## Crystals that contain sulfur: density, Debye temperature, volume per atom and band gap

Listed below are 10 crystals that contain sulfur with their density, Debye temperature, volume per atom and band gap. These are calculated values, obtained with PBEsol in VASP.

```json
[
  {"crystal": "Mg2TeS (I-42d)", "density (g/cm³)": 3.2, "elastic Debye temperature (K)": 238, "volume per atom (Å³)": 27.39, "band gap (eV)": 2.387},
  {"crystal": "Ba2SeS (P4/mmm)", "density (g/cm³)": 4.8, "elastic Debye temperature (K)": 231, "volume per atom (Å³)": 33.47, "band gap (eV)": 1.911},
  {"crystal": "ZrS2 (I-42d)", "density (g/cm³)": 3.0, "elastic Debye temperature (K)": 138, "volume per atom (Å³)": 29.13, "band gap (eV)": 1.888},
  {"crystal": "CuBSeS (P-4)", "density (g/cm³)": 5.1, "elastic Debye temperature (K)": 454, "volume per atom (Å³)": 15.15, "band gap (eV)": 1.498},
  {"crystal": "Cs2S3 (Cmc2_1)", "density (g/cm³)": 3.6, "elastic Debye temperature (K)": 139, "volume per atom (Å³)": 33.12, "band gap (eV)": 1.328},
  {"crystal": "Ga2In2SeS3 (Pm)", "density (g/cm³)": 5.2, "elastic Debye temperature (K)": 257, "volume per atom (Å³)": 21.82, "band gap (eV)": 1.079},
  {"crystal": "KLiMnS2 (I-4m2)", "density (g/cm³)": 2.6, "elastic Debye temperature (K)": 284, "volume per atom (Å³)": 20.78, "band gap (eV)": 0.282},
  {"crystal": "GaCuSeS (Pmm2)", "density (g/cm³)": 5.1, "elastic Debye temperature (K)": 312, "volume per atom (Å³)": 19.83, "band gap (eV)": 0.163},
  {"crystal": "PtSnS4 (P2/m)", "density (g/cm³)": 6.2, "elastic Debye temperature (K)": 249, "volume per atom (Å³)": 19.86, "band gap (eV)": 0.000},
  {"crystal": "Sn3TeSeS (P3m1)", "density (g/cm³)": 6.1, "elastic Debye temperature (K)": 251, "volume per atom (Å³)": 26.84, "band gap (eV)": 0.000}
]
```

The volume per atom and the Debye temperature tend to move in opposite directions: crystals with a larger volume per atom mostly show a lower Debye temperature. An exception can be seen in Ba2SeS, whose volume per atom (33.47 Å³) is larger than that of ZrS2 (29.13 Å³), while its Debye temperature (231 K) is higher than that of ZrS2 (138 K). Of the crystals in the table, CuBSeS has the highest Debye temperature, at 454 K, and ZrS2 has the lowest Debye temperature, at 138 K. The mean Debye temperature is 301 K for the 5 crystals that contain selenium, against 210 K for the rest.

Band gaps calculated with PBEsol are usually smaller than measured ones.